Here are 8 crystals of three elements, with their formation energy and band gap as calculated with PBEsol using Quantum ESPRESSO. Of all the numbers in the table, only the mean atomic mass is fixed by the formula instead of calculated.

| crystal | structure | formation energy (eV/atom) | mean atomic mass (u) | band gap (eV) |
|---|---|---|---|---|
| HfVRe | Imma | −0.409 | 138.55 | 0.0 |
| Zr2HfN3 | P6_3/mmc | −1.927 | 67.16 | 0.0 |
| Ti4Cu3Ag | Amm2 | −0.122 | 61.25 | 0.0 |
| Al2In3P5 | R3m | −0.330 | 55.33 | 1.1 |
| Mg2Cd3O5 | Cm | −1.650 | 46.58 | 0.6 |
| Al3CoCu2 | Fmm2 | −0.103 | 44.50 | 0.0 |
| SnSiO4 | P4_122 | −1.997 | 35.13 | 2.6 |
| Al6AsP5 | P3m1 | −0.549 | 32.64 | 1.2 |

As a rule, the mean atomic mass falls as the band gap rises in this table. Not every pair fits. With a band gap of 1.1 eV, Al2In3P5 is ahead of Al3CoCu2 at 0.0 eV, but its mean atomic mass of 55.33 u is higher than the 44.50 u of Al3CoCu2.